### Crystals that contain zirconium compared by volume per atom and density

For this exercise we calculated the volume per atom and density of 7 crystals that contain zirconium with LDA, using SIESTA 5.4.2, and collected the results in the table. The mean atomic mass is included for comparison. It is taken from the formula and does not depend on the calculations.

\begin{tabular}{lrrrr}
\hline
crystal & structure & mean atomic mass (u) & volume per atom (Å³) & density (g/cm³) \\
\hline
Zr2HfTiO8 & P-1 & 45 & 11.755 & 6.32 \\
LiZr2BiO6 & Pmm2 & 49 & 13.715 & 5.99 \\
ZrTaAlC & P6\_3mc & 78 & 15.092 & 8.56 \\
BaZrO3 & I4/mcm & 55 & 14.320 & 6.41 \\
ZrPb2 & Cmcm & 169 & 24.324 & 11.51 \\
ZrSn3S8 & P2/m & 59 & 21.570 & 4.52 \\
Zr2AuBiO6 & P4/mmm & 68 & 13.313 & 8.54 \\
\hline
\end{tabular}

No crystal in the table exceeds ZrPb2 in volume per atom (24.324 Å³), and none falls below Zr2HfTiO8 (11.755 Å³). Crystals with a higher mean atomic mass mostly have a larger volume per atom as well, although this is a tendency rather than a strict rule.

The tendency does not hold for Zr2AuBiO6 and BaZrO3. The mean atomic mass of Zr2AuBiO6 is higher, 68 u against 55 u, but its volume per atom, 13.313 Å³, is smaller than that of BaZrO3, 14.320 Å³. Split the table into the 4 crystals that contain oxygen and the rest. The mean volume per atom is 13.276 Å³ in the first group and 20.329 Å³ in the second.

Whether all of these crystals can be made is not something these calculations can show, and some of them exist only on paper.